Change in volume per atom, substitution energy and distance to the site's neighbours in a set of tin-doped crystals

Each row is one of 9 tin-doped crystals. The change in volume per atom, substitution energy and distance to the site's neighbours come from calculations with PET-OMat-S. The program was UPET.

```
crystal	crystal structure	defect	change in volume (%)	substitution energy (eV)	mean distance to neighbours (Å)
InCo3BiS2	R-3m	Sn-doped, cell of 28 atoms	-1.180	-0.726	2.746
Ga5InBAs7	R3m	Sn-doped, cell of 56 atoms	0.216	0.205	2.623
Sc5GaN6	C2/m	Sn-doped, cell of 24 atoms	0.802	5.269	2.251
Al3InAs2P2	Pm	Sn-doped, +2.4% biaxial strain in the (001) plane, cell of 32 atoms	0.925	1.865	2.671
Ga3In5Ir4	P-43m	Sn-doped, cell of 24 atoms	1.321	-0.036	2.739
AlGa4As5	R3m	Sn-doped, cell of 40 atoms	1.501	0.860	2.641
Ca5Si3	I4/mcm	Sn-doped, cell of 32 atoms	1.514	-0.827	3.353
Zr2Ti3N5	R-3m	Sn-doped, cell of 40 atoms	1.749	6.344	2.192
AlInO3	R3c	Sn-doped, cell of 40 atoms	3.234	4.821	2.092
```

The distance to the site's neighbours ranges from 2.092 Å for Sn-doped AlInO3 to 3.353 Å for Sn-doped Ca5Si3. Here distance to the site's neighbours and substitution energy mostly move in opposite directions. A larger distance to the site's neighbours usually comes with a lower substitution energy. Compare Sn-doped Al3InAs2P2 and Sn-doped Ga5InBAs7. Sn-doped Al3InAs2P2 has the larger distance to the site's neighbours, 2.671 Å against 2.623 Å. But its substitution energy, 1.865 eV, is higher than the 0.205 eV of Sn-doped Ga5InBAs7.

We treat neutral defects only. Their energies refer to exchange of atoms with the pure elements.